# Table of ionisation energy, minimum direct gap and electron affinity for films with (010) faces

The table below lists the ionisation energy, minimum direct gap and electron affinity of 7 films with (010) faces. All values were calculated with optB88-vdW in SIESTA. The crystal structures had been relaxed beforehand with a different method, r2SCAN.

```
crystal           crystal structure    film  ionisation energy (eV)  minimum direct gap (eV)  electron affinity (eV)
Al4CO4(010)                  Cmc2_1   8.6 Å                   5.687                      0.5                    5.21
Ge2Sb2Te5(010)                   Cm  12.0 Å                   4.603                      0.6                    4.09
Sc3AlN4(010)                   C2/m   7.7 Å                   3.391                      0.6                    2.77
SnPb4Te2S3(010)                I4mm   6.2 Å                   3.937                      0.7                    3.27
GaIn3Sb2As2(010)                 Cm   8.8 Å                   4.779                      0.8                    3.98
Cd5Se2S3(010)                    Cm   8.4 Å                   5.949                      1.7                    4.28
MgZnO2(010)                  Pmc2_1  11.2 Å                   5.071                      1.9                    3.18
```

The ionisation energy ranges from 3.391 eV for Sc3AlN4(010) to 5.949 eV for Cd5Se2S3(010). Crystals with a larger electron affinity tend to have a higher ionisation energy as well. The tendency does not hold for Ge2Sb2Te5(010) and MgZnO2(010). Although the electron affinity is larger for Ge2Sb2Te5(010), at 4.09 eV compared with 3.18 eV, its ionisation energy of 4.603 eV is lower than the 5.071 eV of MgZnO2(010).